Here you find calculated ionisation energy and minimum direct gap for 8 sheets that contain iodine. The method is rev-vdW-DF2, and the program is Quantum ESPRESSO.

```
crystal            form  ionisation energy (eV)  minimum direct gap (eV)
InI            2 layers                   4.974                    1.796
La2GeI2        2 layers                   5.001                    0.373
TlI            4 layers                   5.233                    2.131
GeSnPI     single layer                   5.412                    1.114
Sn2SbS2I3  single layer                   5.666                    1.212
SbI3           2 layers                   6.261                    2.100
PbI2           4 layers                   6.319                    2.302
CdI2           2 layers                   6.423                    2.425
```

The minimum direct gap spans from 0.373 eV for La2GeI2 to 2.425 eV for CdI2. As a rule, a higher ionisation energy comes with a larger minimum direct gap. There may be exceptions. Compare GeSnPI (ionisation energy 5.412 eV, minimum direct gap 1.114 eV) with InI (ionisation energy 4.974 eV, minimum direct gap 1.796 eV). GeSnPI has the higher ionisation energy, yet the smaller minimum direct gap. Similar ionisation energy does not mean similar minimum direct gap. InI has 4.974 eV and La2GeI2 has 5.001 eV. But the minimum direct gap is 1.796 eV for InI and 0.373 eV for La2GeI2.